# Calculated gap between filled and empty levels and substitution energy of point defects in crystals that contain sulfur

The table below lists the gap between filled and empty levels and substitution energy of 11 point defects in crystals that contain sulfur, calculated with r2SCAN+D4 in the unnamed code.

| crystal | crystal structure | defect | gap between filled and empty levels (eV) | substitution energy (eV) |
|---|---|---|---|---|
| Zn7TeSe2S4 | R3m | Bi-doped, cell of 42 atoms | 0.0 | 3.18 |
| BaAl2Se2S2 | Cccm | As-doped, cell of 28 atoms | 0.6 | 3.09 |
| LiAuS | Fddd | Zn-doped, cell of 24 atoms | 0.0 | 3.00 |
| SiS2 | I-42d | Bi-doped, cell of 48 atoms | 0.3 | 2.86 |
| CuInS2 | I-42d | As-doped, cell of 32 atoms | 0.6 | 2.72 |
| In2SeS2 | I4_1md | P-doped, cell of 40 atoms | 0.9 | 2.36 |
| GaS | R-3m | As-doped, +2.4% biaxial strain in the (0001) plane, cell of 64 atoms | 0.0 | 1.72 |
| In2S3 | R-3c | Te-doped, cell of 40 atoms | 0.8 | 1.33 |
| Ag3AsS4 | Pmn2_1 | Se-doped, cell of 32 atoms | 0.9 | 0.24 |
| SbS2 | – | Se-doped, sheet, cell of 30 atoms | 1.6 | 0.21 |
| Ag3SO4F | P-43m | Na-doped, cell of 36 atoms | 1.3 | −3.46 |

The substitution energy ranges from −3.46 eV for Na-doped Ag3SO4F to 3.18 eV for Bi-doped Zn7TeSe2S4. On the whole, the gap between filled and empty levels tends to fall as the substitution energy rises. The tendency does not hold for As-doped BaAl2Se2S2 and As-doped GaS. The substitution energy is 3.09 eV for As-doped BaAl2Se2S2 and 1.72 eV for As-doped GaS, while the gap between filled and empty levels is 0.6 eV and 0.0 eV respectively, so the gap between filled and empty levels of As-doped BaAl2Se2S2 is larger. The mean substitution energy is 2.88 eV among the 3 crystals that contain selenium and 1.08 eV among the rest. Defect energies are given for neutral defects, with atoms exchanged with the pure elements.